# Formation energy and mean nearest-neighbour distance across crystals that contain strontium

Here is a table of 11 crystals that contain strontium with their formation energy and mean nearest-neighbour distance, all calculated with MACE-MPA-0+D3(BJ) in MACE.

```json
[
  {"crystal": "Sr3GeO", "structure": "Pm-3m", "formation energy (eV/atom)": -1.56, "mean nearest-neighbour distance (Å)": 2.70},
  {"crystal": "SrSO3", "structure": "P2_1/m", "formation energy (eV/atom)": -2.45, "mean nearest-neighbour distance (Å)": 1.76},
  {"crystal": "Sr2GaSbO6", "structure": "I4/m", "formation energy (eV/atom)": -2.51, "mean nearest-neighbour distance (Å)": 2.11},
  {"crystal": "Sr2ScBiO6", "structure": "R-3", "formation energy (eV/atom)": -2.69, "mean nearest-neighbour distance (Å)": 2.18},
  {"crystal": "Sr2MgB2O6", "structure": "C2/m", "formation energy (eV/atom)": -3.04, "mean nearest-neighbour distance (Å)": 1.67},
  {"crystal": "Sr2HfSnO6", "structure": "Fm-3m", "formation energy (eV/atom)": -3.06, "mean nearest-neighbour distance (Å)": 2.21},
  {"crystal": "SrMgHfTiO6", "structure": "F-43m", "formation energy (eV/atom)": -3.12, "mean nearest-neighbour distance (Å)": 2.12},
  {"crystal": "SrY2TiO6", "structure": "R32", "formation energy (eV/atom)": -3.24, "mean nearest-neighbour distance (Å)": 2.04},
  {"crystal": "Sr4ZrHf2TiO12", "structure": "P4/m", "formation energy (eV/atom)": -3.53, "mean nearest-neighbour distance (Å)": 2.15},
  {"crystal": "Sr2ZrHfO6", "structure": "P4/mcc", "formation energy (eV/atom)": -3.56, "mean nearest-neighbour distance (Å)": 2.19},
  {"crystal": "Sr4ZrHf3O12", "structure": "P4/m", "formation energy (eV/atom)": -3.60, "mean nearest-neighbour distance (Å)": 2.18}
]
```

Of all the entries, Sr3GeO comes out with the highest formation energy (-1.56 eV/atom) and Sr4ZrHf3O12 with the lowest (-3.60 eV/atom). I could not see any consistent connection between the mean nearest-neighbour distances and the formation energies in this set. Averaged over the 3 entries that contain zirconium, the formation energy is -3.56 eV/atom, compared with -2.71 eV/atom for the remaining ones. With mean nearest-neighbour distances of 2.18 Å and 2.15 Å, Sr2ScBiO6 and Sr4ZrHf2TiO12 are very close in mean nearest-neighbour distance. Their formation energies, -2.69 eV/atom and -3.53 eV/atom, are not.